**Band gaps of crystals of two elements**

We ran PBEsol calculations in the unnamed code for 8 crystals of two elements. The table shows the resulting band gaps. Mean atomic masses were not calculated. They were taken from the formulas.

\begin{tabular}{lrrr}
\hline
crystal & structure & mean atomic mass (u) & band gap (eV) \\
\hline
KI & NiAs type & 83.00 & 3.78 \\
Zr3S & P6\_322 & 76.43 & 0.00 \\
Al3Ru2 & I4/mmm & 56.62 & 0.00 \\
Cu3N & ReO3 type & 51.16 & 0.02 \\
GaO & R-3m & 42.86 & 0.98 \\
VO & rock salt & 33.47 & 0.51 \\
TiBe12 & I4/mmm & 12.00 & 0.00 \\
Be3N2 & Ia-3 & 11.01 & 3.21 \\
\hline
\end{tabular}

The table shows no clear link between mean atomic mass and band gap.

Measured band gaps are usually larger than those from PBEsol.